Computed volume per atom and minimum optical phonon frequency of selected crystals that contain hafnium

We computed the volume per atom and minimum optical phonon frequency of 6 crystals that contain hafnium with rev-vdW-DF2 in VASP 6.6.1. The values are listed below.

| crystal | volume per atom (Å³) | min. optical phonon at Γ (cm⁻¹) |
|---|---|---|
| HfH2 (I4/mmm) | 8.595 | 1055.18 |
| HfB2 (P6/mmm) | 9.864 | 441.53 |
| HfSnSe2S2 (P-3m1) | 23.852 | 25.72 |
| HfSnSe4 (P-3m1) | 25.701 | 23.26 |
| HfS2 (P6_3/mmc) | 21.884 | 19.53 |
| HfSe2 (P6_3/mmc) | 24.831 | 17.11 |

The volume per atom is largest for HfSnSe4 (25.701 Å³) and smallest for HfH2 (8.595 Å³). In most cases, a higher minimum optical phonon frequency goes together with a smaller volume per atom. A comparison of HfSnSe2S2 with HfS2 runs against this tendency: HfSnSe2S2 has a higher minimum optical phonon frequency (25.72 cm⁻¹ against 19.53 cm⁻¹), and yet its volume per atom, 23.852 Å³, is larger than the 21.884 Å³ of HfS2. The mean volume per atom is 24.795 Å³ for the 3 crystals that contain selenium and 13.448 Å³ for all other entries.